### The Debye temperature, maximum zone-centre phonon frequency without LO shift, estimated Vickers hardness and Poisson's ratio of crystals that contain phosphorus

Calculations with SevenNet-0+D3(BJ) in SevenNet gave the Debye temperature, maximum zone-centre phonon frequency without LO shift, estimated Vickers hardness and Poisson's ratio of 13 crystals that contain phosphorus. The table below shows the results.

| crystal | elastic Debye temperature (K) | max. phonon at Γ, no LO shift (cm⁻¹) | estimated Vickers hardness (GPa) | Poisson's ratio |
|---|---|---|---|---|
| AlIn6As6P (Cm) | 212.2 | 341.1 | 3 | 0.3401 |
| In3As2P (I-4m2) | 224.2 | 302.5 | 3 | 0.3288 |
| Ga4SbAsP2 (Pmm2) | 268.1 | 332.3 | 4 | 0.3377 |
| AlGa3In2P6 (P3m1) | 303.2 | 400.2 | 4 | 0.3416 |
| Ga5As4P (R3m) | 273.5 | 346.6 | 4 | 0.3231 |
| AlGa4P5 (R3m) | 329.1 | 391.9 | 4 | 0.3471 |
| AlIn4P5 (R3m) | 288.4 | 409.1 | 4 | 0.3205 |
| AlGa4As4P (R3m) | 290.9 | 346.7 | 4 | 0.3185 |
| AlGaInP3 (Cm) | 330.6 | 404.8 | 4 | 0.3374 |
| Al2AsP (R3m) | 390.0 | 406.7 | 5 | 0.3342 |
| Al3As2P (I-4m2) | 376.4 | 406.4 | 5 | 0.3234 |
| Al5As4P (R3m) | 372.4 | 416.6 | 5 | 0.3104 |
| B2PN (Cm) | 812.1 | 1144.9 | 13 | 0.2791 |

Crystals with a higher Debye temperature mostly have a higher estimated Vickers hardness as well. The Debye temperature of B2PN is 812.1 K. This is the highest value in the table. The Debye temperature of AlIn6As6P is the lowest, at 212.2 K.